Calculated formation energy, mean nearest-neighbour distance and density for a set of crystals that contain aluminium

Here we give the formation energy, mean nearest-neighbour distance and density for 14 crystals that contain aluminium. These are calculated values, obtained with SevenNet-0 in SevenNet. Mean atomic masses were not computed in this study but derived from the formulas.

| crystal | structure | formation energy (eV/atom) | mean nearest-neighbour distance (Å) | density (g/cm³) | mean atomic mass (u) |
|---|---|---|---|---|---|
| Al2Ge2O7 | C2/c | −2.3096 | 1.76 | 3.96 | 28.29 |
| AlP | NiAs type | −0.4300 | 2.55 | 2.89 | 28.98 |
| YAl2GaO6 | Pm | −2.7410 | 1.88 | 4.37 | 30.86 |
| Al2Ni | P-3m1 | −0.3548 | 2.48 | 4.52 | 37.55 |
| La2YAl3O9 | Cmmm | −3.3007 | 2.04 | 6.06 | 39.44 |
| LaY5Al2O12 | Cm | −3.4442 | 2.01 | 5.00 | 41.47 |
| Al3As2P | Imm2 | −0.5468 | 2.41 | 3.21 | 43.63 |
| AlGaIn2N4 | Cmmm | −0.0650 | 2.12 | 6.86 | 47.80 |
| V6AlGe | Pm-3 | −0.2398 | 2.46 | 6.12 | 50.66 |
| AlCuSe2 | Pmn2_1 | −0.5784 | 2.37 | 4.61 | 62.12 |
| ZnAl2Se4 | I-4 | −0.8538 | 2.43 | 4.13 | 62.18 |
| EuAl2Ga2 | I4/mmm | −0.4215 | 2.71 | 5.61 | 69.07 |
| AlIn2SbP2 | I4mm | −0.0700 | 2.59 | 5.11 | 73.39 |
| Nb3AlRu8 | R3m | −0.0598 | 2.66 | 9.95 | 92.86 |

On the whole, the larger the mean nearest-neighbour distance, the higher the formation energy. AlP goes against the trend when set beside AlGaIn2N4. Its mean nearest-neighbour distance is larger, 2.55 Å against 2.12 Å, while its formation energy is lower, −0.4300 eV/atom against −0.0650 eV/atom.

Averaged over the 3 crystals that contain yttrium, the formation energy is −3.1620 eV/atom. For the remaining crystals the mean is −0.5390 eV/atom. The formation energy ranges from −3.4442 eV/atom for LaY5Al2O12 to −0.0598 eV/atom for Nb3AlRu8. These results say nothing about whether each crystal can be made, and some of them exist only on paper.